### Calculated Fermi velocity and mean nearest-neighbour distance of crystals that contain bismuth

Below are 6 crystals that contain bismuth. The Fermi velocity and mean nearest-neighbour distance shown for them are rev-vdW-DF2 results from VASP 6.6.1.

| crystal | mean Fermi velocity (×10⁵ m/s) | mean nearest-neighbour distance (Å) |
|---|---|---|
| PdBi2 (I4/mmm) | 8.590 | 2.98 |
| SiBiI (P3m1) | 5.468 | 2.87 |
| NbBiCl (P3m1) | 4.207 | 2.71 |
| BiI (zinc blende) | 3.505 | 3.24 |
| VGe2Bi (R3m) | 2.765 | 2.63 |
| Mn2BiBr (R3m) | 2.445 | 2.54 |

BiI has the largest mean nearest-neighbour distance here, 3.24 Å. Mn2BiBr has the smallest, 2.54 Å. Now compare the mean nearest-neighbour distance with the Fermi velocity. Crystals whose mean nearest-neighbour distance is larger mostly have a higher Fermi velocity too. This is a tendency, not a strict rule. Not every pair follows this. For BiI, the mean nearest-neighbour distance is 3.24 Å, above the 2.87 Å of SiBiI. But the Fermi velocity of BiI is 3.505 ×10⁵ m/s, which is lower than the 5.468 ×10⁵ m/s of SiBiI.